The table lists the density and volume per atom of 7 crystals of the Cu3Au type, calculated with PBEsol+D3(BJ) in GPAW. The column for mean atomic mass is taken from the formula of each crystal rather than calculated.

| crystal | density (g/cm³) | mean atomic mass (u) | volume per atom (Å³) |
|---|---|---|---|
| NiPt3 | 19.58 | 161.0 | 13.65 |
| TiPt3 | 18.29 | 158.3 | 14.37 |
| PtMo3 | 13.66 | 120.7 | 14.68 |
| Cu3Pt | 13.37 | 96.4 | 11.98 |
| AlCu3 | 7.82 | 54.4 | 11.56 |
| Ni3Si | 8.30 | 51.0 | 10.21 |
| ScAl3 | 3.21 | 31.5 | 16.26 |

No clear trend connects the mean atomic mass with the volume per atom here. The volume per atom is largest for ScAl3 and smallest for Ni3Si, with values of 16.26 Å³ and 10.21 Å³.